**Table of band gap, isotopically pure lattice thermal conductivity at 300 K and maximum zone-centre phonon frequency without LO shift for crystals that contain selenium**

The table lists the band gap, isotopically pure lattice thermal conductivity at 300 K and maximum zone-centre phonon frequency without LO shift of 7 crystals that contain selenium. All values were calculated with r2SCAN in the unnamed code.

\begin{tabular}{lrrrr}
\hline
crystal & structure & band gap (eV) & lattice thermal conductivity at 300 K, single isotopes (W/(m K)) & max. phonon at Γ, no LO shift (cm⁻¹) \\
\hline
ZnHgSe2 & Pmn2\_1 & 0.339 & 1 & 214.2 \\
ZnBeSe2 & Pmn2\_1 & 2.911 & 19 & 534.6 \\
Zn4Te2SeS & P3m1 & 0.965 & 8 & 305.8 \\
ZnCdSe2 & Pmn2\_1 & 1.331 & 5 & 211.6 \\
Cd4SeS3 & Pmm2 & 1.330 & 9 & 287.6 \\
Zn4Te3Se & P-4m2 & 1.615 & 12 & 209.4 \\
MgPb2SeS2 & P-3m1 & 0.626 & 1 & 254.4 \\
\hline
\end{tabular}

Of all entries, ZnBeSe2 had the largest band gap, at 2.911 eV, and ZnHgSe2 the smallest, at 0.339 eV. A higher isotopically pure lattice thermal conductivity at 300 K tended to go with a larger band gap in this table. An example that did not follow was Zn4Te2SeS against ZnCdSe2. The isotopically pure lattice thermal conductivity at 300 K was 8 W/(m K) for Zn4Te2SeS and 5 W/(m K) for ZnCdSe2, yet the band gap of Zn4Te2SeS (0.965 eV) was smaller than that of ZnCdSe2 (1.331 eV).